## Computed net spin moment per atom and density of states near the Fermi level for crystals that contain carbon

We calculated the net spin moment per atom and density of states near the Fermi level of 7 crystals that contain carbon with r2SCAN in VASP. The table collects the results. Before the calculations, each structure was relaxed with PBEsol. The mean atomic mass follows from the formula and is not a calculated result.

```
crystal      structure  mean atomic mass (u)  net moment per atom (μB)  DOS within 0.2 eV of the Fermi level (states/eV per atom)
ErScC4            Pmmm                  43.4                       0.5                                                      0.428
Cd6PtRuC2       P4/mmm                  99.5                       0.2                                                      0.435
Mn3C4             Immm                  30.4                       1.1                                                      0.497
HfVSiC             R3m                  67.4                       0.2                                                      0.499
La3Mn3Al2C2      P-4m2                  66.0                       1.0                                                      0.619
Mg2Fe3Co3C2       P4mm                  41.7                       0.9                                                      0.689
Mn3AlC           Pm-3m                  40.8                       1.3                                                      0.719
```

Crystals with a higher mean atomic mass tend to have a smaller net spin moment per atom. Compared with ErScC4, La3Mn3Al2C2 has the higher mean atomic mass (66.0 u against 43.4 u), yet its net spin moment per atom is larger, at 1.0 μB against 0.5 μB.

Not all of these crystals are necessarily accessible in practice. Some exist only on paper, and the calculations do not settle this.